How crystals of space group P-6m2 compare in volume per atom and density

For 10 crystals of space group P-6m2, we calculate the volume per atom and density with PW91, running the calculations in GPAW, and collect the results in the table below. Unlike the other columns, the mean atomic mass needs no calculation beyond the formula itself.

```
crystal     mean atomic mass (u)  volume per atom (Å³)  density (g/cm³)
AlGaIn2Se6                  80.0                 25.38              5.2
AlGaIn2S6                   51.9                 21.49              4.0
Pt7Si4                     134.4                 16.04             13.9
ZrTiN2                      41.8                 10.85              6.4
Mg3ZnSe4                    56.8                 24.59              3.8
Zr4AlInC2                   66.3                 17.86              6.2
Ru7Si4                      74.5                 14.40              8.6
Co7Si4                      47.7                 11.45              6.9
Mg3ZnO4                     25.3                 11.42              3.7
Ni7Si4                      47.6                 11.63              6.8
```

Crystals with a larger volume per atom mostly have a higher mean atomic mass as well. The trend does not hold for AlGaIn2S6 and Ru7Si4. The volume per atom of AlGaIn2S6 (21.49 Å³) exceeds that of Ru7Si4 (14.40 Å³), while the mean atomic mass of AlGaIn2S6 (51.9 u) is lower than the 74.5 u of Ru7Si4. The largest volume per atom belongs to AlGaIn2Se6 (25.38 Å³) and the smallest to ZrTiN2 (10.85 Å³). On average, the volume per atom comes to 21.58 Å³ for the 3 crystals that contain indium and to 14.34 Å³ for the rest.